Logged here are 11 crystals of the WC type with their lattice parameter a and Fermi velocity, computed at the PBE level using GPAW 26.7.0.

| crystal | a (Å) | mean Fermi velocity (×10⁵ m/s) |
|---|---|---|
| MoSb | 3.575 | 4.933 |
| PbSb | 3.412 | 10.681 |
| MoP | 3.244 | 5.928 |
| InAg | 3.238 | 11.083 |
| LiMg | 3.114 | 8.230 |
| MoB | 2.969 | 4.008 |
| TiTa | 2.930 | 3.050 |
| FePd | 2.725 | 3.208 |
| RhRu | 2.725 | 4.454 |
| CoRh | 2.663 | 3.560 |
| FeCo | 2.506 | 2.266 |

Where the Fermi velocity is higher, the lattice parameter a is mostly larger as well, though not in every case. It does not hold for InAg against MoSb: Fermi velocity 11.083 ×10⁵ m/s against 4.933 ×10⁵ m/s, but lattice parameter a 3.238 Å against 3.575 Å, so the lattice parameter a of InAg is smaller.